# Calculated maximum atomic spin moments for crystals that contain nitrogen

For 9 crystals that contain nitrogen, the maximum atomic spin moments were calculated with LDA, using GPAW. The results are collected in the table that follows. The geometries were not optimised in these calculations but taken from an earlier relaxation with PBEsol. No calculation was needed for the mean atomic mass, which is fixed by the composition of each crystal.

```
crystal    structure  mean atomic mass (u)  max. spin moment of an atom (μB)
Hf3VN4         Pm-3m                    80                             1.085
Hf4NbCrN6      P-3m1                    79                             1.670
Hf2CrN3         C2/c                    75                             1.824
FeWN2       P6_3/mmc                    67                             2.120
Co4N           Pm-3m                    50                             1.865
Fe3N           P-6m2                    45                             1.774
Cr4CN3          Cmmm                    33                             1.555
Ti2CrN3        P-3m1                    32                             1.790
Mg4VN4         P-43m                    23                             0.897
```

The largest maximum atomic spin moment in the table belongs to FeWN2 (2.120 μB), the smallest to Mg4VN4 (0.897 μB). Knowing the maximum atomic spin moment of one of these crystals says little about its mean atomic mass. Hf2CrN3 and Ti2CrN3 have nearly the same maximum atomic spin moment, 1.824 μB and 1.790 μB, but clearly different mean atomic masses: 75 u and 32 u.